**Maximum gap near the Fermi level and change in volume per atom for a set of point defects in crystals that contain tin**

I calculated the maximum gap near the Fermi level and change in volume per atom of 12 point defects in crystals that contain tin with r2SCAN+D3(BJ) in VASP, and the results are in the table below.

```
crystal     crystal structure                      defect  max. gap near the Fermi level (eV)  change in volume (%)
PtSnSe2S2                P3m1                    16.7% Bi                               0.257                 2.141
GeSnS4                   P3m1                      25% Cl                               0.330                 5.153
HfSn4Se10               P-3m1                    8.33% Bi                               0.394                 0.731
ZrSn3Se8                P-3m1                     12.5% I                               0.539                 7.089
HfSnSe4                 P-3m1  Br-doped, cell of 24 atoms                               0.585                 1.268
Sn2Se3S                  P2/m  Cl-doped, cell of 24 atoms                               0.690                 0.828
Zr2Sn2SeS7               P3m1  Al-doped, cell of 36 atoms                               0.778                -2.921
SnSeS                  P2_1/m                      25% Al                               0.845                -7.050
SnS2                     R-3m  Zr-doped, cell of 36 atoms                               1.034                 0.173
SnC                      P3m1  Ga-doped, cell of 30 atoms                               1.093                -1.475
HfSnS4                   P3m1  Cl-doped, cell of 24 atoms                               1.475                -0.593
BaSnF4                 P4/nmm  Pb-doped, cell of 24 atoms                               3.574                 0.576
```

Of all the crystals here, ZrSn3Se8 with 12.5% I has the largest change in volume per atom (7.089 %), while SnSeS with 25% Al has the smallest (-7.050 %). The change in volume per atom and the maximum gap near the Fermi level mostly move in opposite directions here: when the change in volume per atom is larger, the maximum gap near the Fermi level tends to be smaller. Compare Pb-doped BaSnF4 and Al-doped Zr2Sn2SeS7: the change in volume per atom is larger for Pb-doped BaSnF4 (0.576 %, against -2.921 %), but the maximum gap near the Fermi level is larger (3.574 eV, against 0.778 eV).